### Outward shift of the neighbours and maximum shift of a host atom for a set of arsenic vacancies

For each of 12 arsenic vacancies, outward shift of the neighbours and maximum shift of a host atom are given. These were obtained with MACE-MPA-0, run in MACE.

```
crystal      crystal structure                                                defect  mean outward shift of neighbours (Å)  max. shift of a host atom (Å)
Ga4Sb2AsP                   Cm                          As vacancy, cell of 31 atoms                                 -0.56                           1.96
Al2SbAs                   P3m1                          As vacancy, cell of 35 atoms                                 -0.48                           1.61
Ga4InAs5                   R3m            As vacancy (site 2 of 5), cell of 29 atoms                                 -0.41                           0.69
Ga3In2As4P                 R3m            As vacancy (site 4 of 4), cell of 29 atoms                                 -0.28                           0.67
AlGa3In2As6                 Cm            As vacancy (site 6 of 6), cell of 35 atoms                                 -0.25                           0.66
In5As2P3                   R3m            As vacancy (site 2 of 2), cell of 29 atoms                                 -0.46                           0.50
GaAlAs2                    R3m  As vacancy (next to 1 Al and 3 Ga), cell of 63 atoms                                 -0.40                           0.43
Al4AsP3                     Pm            As vacancy (site 1 of 2), cell of 31 atoms                                 -0.37                           0.42
In6Sb2As3P                P3m1            As vacancy (site 1 of 3), cell of 35 atoms                                  0.23                           0.27
WAs2                      C2/m            As vacancy (6-fold site), cell of 35 atoms                                 -0.01                           0.14
La2AlCo2As                P4mm                          As vacancy, cell of 23 atoms                                  0.03                           0.14
Ca2AsH                  P4/mmm                          As vacancy, cell of 31 atoms                                  0.09                           0.13
```

At 0.23 Å, the outward shift of the neighbours of the As vacancy in In6Sb2As3P is the largest in the table. The smallest is that of the As vacancy in Ga4Sb2AsP, at -0.56 Å. A tendency is seen: as the outward shift of the neighbours rises, the maximum shift of a host atom mostly falls. The trend is not followed by the As vacancy in Ga3In2As4P and the As vacancy in In5As2P3. The outward shift of the neighbours of the As vacancy in Ga3In2As4P is larger (-0.28 Å, against -0.46 Å for the As vacancy in In5As2P3), while the maximum shift of a host atom of the As vacancy in Ga3In2As4P, at 0.67 Å, is larger than the 0.50 Å of the As vacancy in In5As2P3.